**Minimum optical phonon frequency, elastic constant C13 and longitudinal speed of sound of crystals of space group P4/mmm**

The table lists the minimum optical phonon frequency, elastic constant C13 and longitudinal speed of sound of 6 crystals of space group P4/mmm, calculated with r2SCAN in GPAW.

| crystal | min. optical phonon at Γ (cm⁻¹) | C13 (GPa) | longitudinal speed of sound (km/s) |
|---|---|---|---|
| TiAl | 280 | 90 | 7.6 |
| ZrTaC2 | 189 | 122 | 7.3 |
| TiGa | 202 | 94 | 6.1 |
| TiIn | 173 | 78 | 5.2 |
| K2IBr | 28 | 4 | 2.9 |
| RbTlH2 | -186 | 2 | 2.4 |

Of all entries, the longitudinal speed of sound of TiAl was highest (7.6 km/s), and that of RbTlH2 was lowest (2.4 km/s). A higher minimum optical phonon frequency generally went together with a higher longitudinal speed of sound.

One exception was TiGa: its minimum optical phonon frequency was higher than that of ZrTaC2 (202 cm⁻¹ against 189 cm⁻¹), yet its longitudinal speed of sound was lower (6.1 km/s against 7.3 km/s). The 3 crystals that contain titanium had a mean longitudinal speed of sound of 6.3 km/s, the others one of 4.2 km/s. For TiAl 7.6 km/s, TiGa 6.1 km/s, TiIn 5.2 km/s, in which one element moved down its group, the longitudinal speed of sound went down at every step.

A negative value in the phonon table stood for an imaginary frequency. This was read as a sign that the structure was not stable in the given form.